Substitution energy and maximum gap near the Fermi level of sulfur-doped crystals

The table below collects the substitution energy and maximum gap near the Fermi level for 12 sulfur-doped crystals, computed with PBE in Quantum ESPRESSO 7.5.

```
crystal      crystal structure                                                                defect  substitution energy (eV)  max. gap near the Fermi level (eV)
Mg2BeCd2Te5                R3m                                             S-doped, cell of 30 atoms                    -0.842                               1.258
Zn4TeSe3                 P-43m                                             S-doped, cell of 32 atoms                    -0.801                               1.029
Ge2SiN4                  I-42d                                             S-doped, cell of 28 atoms                     3.115                               1.277
ZrO2                    P2_1/c                                             S-doped, cell of 24 atoms                     4.433                               3.224
YAl3N4                    P3m1                                             S-doped, cell of 32 atoms                     2.098                               2.107
Si3N4                     P31c                                             S-doped, cell of 28 atoms                     4.927                               2.345
GaP                zinc blende                                             S-doped, cell of 32 atoms                     0.703                               1.330
Na2HCl                    C2/m  S-doped, +0.5% biaxial strain in the (10-10) plane, cell of 36 atoms                     3.280                               3.531
AlGa2N3                   P3m1                                             S-doped, cell of 24 atoms                     2.471                               1.476
Al5As4P                    R3m                                             S-doped, cell of 40 atoms                     0.439                               1.034
MgZn2HgSe4                Pmm2                                             S-doped, cell of 32 atoms                    -0.035                               0.722
Al4GaAsP4                   Cm                                             S-doped, cell of 30 atoms                     0.433                               1.470
```

If we look down the substitution energy column, S-doped Si3N4 has the highest substitution energy, 4.927 eV, while S-doped Mg2BeCd2Te5 has the lowest substitution energy, -0.842 eV. There's a trend here: go to a larger maximum gap near the Fermi level and the substitution energy tends to be higher too. Not every pair fits. With 1.258 eV, S-doped Mg2BeCd2Te5 has a larger maximum gap near the Fermi level than S-doped MgZn2HgSe4 (0.722 eV), and still its substitution energy of -0.842 eV is lower than that of S-doped MgZn2HgSe4, -0.035 eV. Next, S-doped YAl3N4 and S-doped Ge2SiN4 give us one more exception. Even though S-doped YAl3N4 has the larger maximum gap near the Fermi level (2.107 eV, compared with 1.277 eV for S-doped Ge2SiN4), the substitution energy of S-doped YAl3N4 is lower, at 2.098 eV against 3.115 eV. A pair worth pointing out is S-doped Mg2BeCd2Te5 and S-doped Ge2SiN4, whose maximum gap near the Fermi level is nearly equal at 1.258 eV and 1.277 eV while their substitution energy clearly isn't, at -0.842 eV and 3.115 eV. Split the table into the 4 crystals that contain nitrogen and the others, and the mean substitution energy is 3.153 eV for the first group and 0.951 eV for the second.

Here we treat the defects as neutral, and the energies assume atoms are exchanged with the pure elements.